Each row gives the calculated density of states near the Fermi level, work function and surface energy for one of 10 films that contain copper. The calculations used PBEsol, run in Quantum ESPRESSO 7.5.

<table>
<tr><th>crystal</th><th>crystal structure</th><th>film</th><th>DOS within 0.2 eV of the Fermi level (states/eV per atom)</th><th>work function (eV)</th><th>surface energy (J/m²)</th></tr>
<tr><td>LaCuGe(11-20)</td><td>P6_3/mmc</td><td>6.4 Å</td><td>0.86</td><td>3.640</td><td>1.44</td></tr>
<tr><td>NiCu2Pt(110)</td><td>Pmm2</td><td>8.5 Å</td><td>1.12</td><td>5.308</td><td>1.84</td></tr>
<tr><td>Al3NiCu(11-20)</td><td>P3m1</td><td>4.1 Å</td><td>0.47</td><td>4.698</td><td>1.58</td></tr>
<tr><td>Ti4CuAg(110)</td><td>P4/mmm</td><td>4.1 Å</td><td>1.66</td><td>3.954</td><td>2.01</td></tr>
<tr><td>Cu2GeSe2S(100)</td><td>Imm2</td><td>11.7 Å</td><td>0.43</td><td>5.172</td><td>0.41</td></tr>
<tr><td>Al5Cu(100)</td><td>Cmmm</td><td>7.9 Å</td><td>0.41</td><td>4.450</td><td>1.15</td></tr>
<tr><td>Cu2AuSn(001)</td><td>Cmcm</td><td>6.6 Å</td><td>0.38</td><td>4.657</td><td>1.00</td></tr>
<tr><td>NiCuSe2S2(110)</td><td>P2/m</td><td>11.6 Å</td><td>0.58</td><td>5.013</td><td>0.30</td></tr>
<tr><td>Al4CuRh(100)</td><td>I422</td><td>6.0 Å</td><td>0.63</td><td>4.360</td><td>1.77</td></tr>
<tr><td>YCuAsP(100)</td><td>P4/nmm</td><td>5.7 Å</td><td>0.58</td><td>4.398</td><td>1.52</td></tr>
</table>

No crystal in the table exceeds the surface energy of Ti4CuAg(110), which is 2.01 J/m². None falls below that of NiCuSe2S2(110), which is 0.30 J/m². The density of states near the Fermi level and the surface energy broadly increase together across the table. An exception is NiCuSe2S2(110). With a higher density of states near the Fermi level than Al5Cu(100) (0.58 states/eV per atom and 0.41 states/eV per atom), it has the lower surface energy (0.30 J/m² and 1.15 J/m²).